### Crystals that contain arsenic: calculated densities of states near the Fermi level

This table collects calculated densities of states near the Fermi level for 8 crystals that contain arsenic, obtained with SCAN in GPAW. The geometries used here come from an earlier relaxation with PBEsol. The mean atomic mass follows from the chemical formula alone.

| crystal | structure | mean atomic mass (u) | DOS within 0.2 eV of the Fermi level (states/eV per atom) |
|---|---|---|---|
| MoAs | I4_1md | 85.44 | 0.6 |
| NaFeAs | P4/nmm | 51.25 | 0.5 |
| AgAs | NiAs type | 91.40 | 0.4 |
| TaAs | NiAs type | 127.94 | 0.3 |
| GaInAsN | Pmm2 | 68.37 | 0.2 |
| GaInAsN | P3m1 | 68.37 | 0.1 |
| AlGaAsN | P3m1 | 46.41 | 0.1 |
| Cd3AsP | P-6m2 | 88.63 | 0.0 |

Sorting by the density of states near the Fermi level gives no clear order in the mean atomic mass. For the 3 crystals that contain gallium, the mean density of states near the Fermi level is 0.1 states/eV per atom, against 0.4 states/eV per atom for the rest. The values of density of states near the Fermi level span from 0.6 states/eV per atom for MoAs down to 0.0 states/eV per atom for Cd3AsP.

Whether all of these crystals can be made is not shown by the calculations. Some exist only on paper.